## Density of states near the Fermi level and mean nearest-neighbour distance for crystals that contain gold

The following table gives density of states near the Fermi level and mean nearest-neighbour distance for 12 crystals that contain gold. These are calculated values, obtained with GPAW 26.7.0 at the PBEsol level.

```
crystal,DOS within 0.2 eV of the Fermi level (states/eV per atom),mean nearest-neighbour distance (Å)
Au2AsCl (R3m),0.312,2.41
Hf3Zn2Au (P-3m1),0.951,2.84
GaAu2 (P6_3/mmc),0.305,2.69
In3Au2Bi (R3m),0.388,2.83
CdAuSi (Fmmm),0.379,2.67
AlAu (R-3m),0.350,2.69
InAu3Sb (P2/m),0.349,2.78
InNiAgAu (F-43m),0.433,2.75
ZnNiCuAu (F-43m),0.450,2.58
InAgAu (P6_3/mmc),0.218,2.77
Cu2Au2BiSb (I4mm),0.415,2.71
TiCu2Au (P4/mmm),0.806,2.63
```

- Comparing mean nearest-neighbour distance with density of states near the Fermi level across the table shows no obvious pattern.
- Hf3Zn2Au and In3Au2Bi have nearly the same mean nearest-neighbour distance (2.84 Å and 2.83 Å) but clearly different densities of states near the Fermi level (0.951 states/eV per atom and 0.388 states/eV per atom).
- For mean nearest-neighbour distance, the extremes are Hf3Zn2Au at 2.84 Å and Au2AsCl at 2.41 Å, the former being the largest and the latter the smallest in the table.